# Table of maximum atomic spin moments for crystals of four elements

For 16 crystals of four elements, we calculated the maximum atomic spin moments with LAK, using VASP 6.6.1, and collect the results in the following table. Unlike the other columns, the mean atomic mass does not come from the calculations but simply from the formula.

```
crystal      structure  mean atomic mass (u)  max. spin moment of an atom (μB)
CaY2CrO6           R-3                    37                              2.16
V2WMoO10           P-4                    39                              1.01
SrCaRu2O6        Fm-3m                    43                              1.43
SrCu3Ru4O12       Im-3                    44                              1.34
TaNb2VO8          Cmmm                    45                              2.30
Cs2NaCrF6        Fm-3m                    45                              2.84
BaCu3Ru4O12       Im-3                    46                              1.32
Ba2NiMoO6        Fm-3m                    53                              1.72
ZrHf2MoO8        P-42m                    56                              1.70
Ba2RuSnO6       P4/mmm                    59                              1.52
SrRu2PbO6       P4/mmm                    59                              1.45
Ba2TaFeO6       P4/mmm                    61                              4.15
Ba2LaRuO6          P-1                    61                              2.11
Ba2TaRuO6       P4/mmm                    65                              0.74
HfNbCr2N2         P4mm                    67                              0.00
Hf3VCN3           Amm2                    80                              1.92
```

Knowing the mean atomic mass of a crystal in this set tells one little about its maximum atomic spin moment. The mean maximum atomic spin moment is 2.40 μB for the 3 crystals that contain tantalum and 1.58 μB for all other entries. At the two ends of the range in maximum atomic spin moment are Ba2TaFeO6, with 4.15 μB, and HfNbCr2N2, with 0.00 μB.

Not all of these crystals are necessarily possible to make. Calculations like these cannot settle that, and some are known only on paper.